**Computed band gap on the k-point mesh and net spin moment per atom of crystals that contain chromium**

The table lists the band gap on the k-point mesh and net spin moment per atom of 8 crystals that contain chromium, calculated with r2SCAN in VASP 6.6.1. A relaxation with PBE+U provides the crystal structures used here. Zero stands for any gap under 0.1 eV.

| crystal | structure | gap on the k-point mesh (eV) | net moment per atom (μB) |
|---|---|---|---|
| Na3Cr2CoO6 | C2/m | 1.69 | 0.00 |
| Li4Cr3Ni3O12 | F222 | 0.00 | 0.45 |
| Y2MgCrO6 | P2_1/c | 0.29 | 0.20 |
| MgMn7Cr4O16 | C2 | 0.95 | 0.18 |
| CrIn2O5 | Cmcm | 0.18 | 0.25 |
| LiLaCr2O6 | Pmc2_1 | 0.00 | 0.40 |
| Cr3Cu2O7 | P2_1/m | 0.00 | 0.50 |
| CaCr4Cu3O12 | Im-3 | 0.00 | 0.25 |

A larger band gap on the k-point mesh tends to go with a smaller net spin moment per atom. The net spin moment per atom ranges from 0.00 μB for Na3Cr2CoO6 to 0.50 μB for Cr3Cu2O7.